Numerical results for crystals of space group C2/m: band gap on the k-point mesh and net spin moment per atom

Listed below are 9 crystals of space group C2/m with their band gap on the k-point mesh and net spin moment per atom, calculated in VASP at the PBE+U level. Zero stands for any gap under 0.1 eV.

| crystal | gap on the k-point mesh (eV) | net moment per atom (μB) |
|---|---|---|
| Gd4Ni3C5 | 0.00 | 2.407 |
| Cs3Mn8O17 | 0.00 | 0.893 |
| K2Mn6O13 | 0.00 | 0.857 |
| K2V4O9 | 0.93 | 0.267 |
| V4Sn2O9F2 | 0.81 | 0.235 |
| CrSn9O20 | 0.72 | 0.067 |
| Rb2Co2Bi2O7 | 1.30 | 0.000 |
| Cs2Ni2O3F2 | 1.53 | 0.000 |
| KNiSO4 | 0.72 | 0.000 |

Across the table, the net spin moment per atom mostly decreases as the band gap on the k-point mesh increases. Compared with KNiSO4, K2V4O9 has a larger band gap on the k-point mesh (0.93 eV against 0.72 eV) but a net spin moment per atom that is larger (0.267 μB against 0.000 μB). This pair runs against the tendency.